This table gives calculated effective electron mass and band gap of 8 crystals that contain cadmium. The calculations were done with LDA in GPAW 26.7.0. Structure relaxation had been done beforehand with PBE. The mean atomic masses were not computed but derived from the formulas. Measured band gaps are usually larger than those calculated with LDA.

```
crystal	structure	electron mass (mₑ)	mean atomic mass (u)	band gap (eV)
CaCdF4	R-3m	0.538	38	3.947
MgZn2CdO4	Amm2	0.169	41	0.636
K2CdSiSe4	I-4	0.254	67	1.723
CdPb2Cl6	I4/mmm	0.324	82	1.647
CaCdAsBr	Pmm2	0.241	77	0.904
CdPbTeSe	P3m1	0.160	132	0.434
Cs2CdClF3	Immm	0.495	67	3.219
Cd2As2O7	C2/m	0.257	44	1.409
```

In general, the effective electron mass increases with the band gap, though not in every case. The trend does not always hold. K2CdSiSe4 has a larger band gap than CdPb2Cl6 (1.723 eV against 1.647 eV), yet its effective electron mass is smaller: 0.254 mₑ compared with 0.324 mₑ. CaCdF4 has the largest effective electron mass in the table (0.538 mₑ), and CdPbTeSe has the smallest effective electron mass (0.160 mₑ).